This table reports the lattice parameter a and formation energy of 10 crystals of space group P-62m that contain silicon, calculated with SevenNet-0 using SevenNet.

| crystal | a (Å) | formation energy (eV/atom) |
|---|---|---|
| CaCuSi | 6.6529 | −0.2854 |
| Ni6Si2B | 6.1237 | −0.4908 |
| TiWSi | 7.0605 | −0.5809 |
| ZrReSi | 6.9828 | −0.7636 |
| Ti6Si2B | 6.7680 | −0.7174 |
| ZnCuSi | 6.2795 | 0.0464 |
| TiReSi | 6.8659 | −0.7564 |
| Au6Si2B | 8.0035 | 0.2253 |
| Co3W3Si2Ge | 5.9396 | −0.3007 |
| Ru6Si2B | 6.7611 | −0.3468 |

At the upper end of the range of lattice parameter a lies Au6Si2B with 8.0035 Å, and at the lower end Co3W3Si2Ge with 5.9396 Å. For these entries, knowing the formation energy does not allow the lattice parameter a to be judged in any clear way.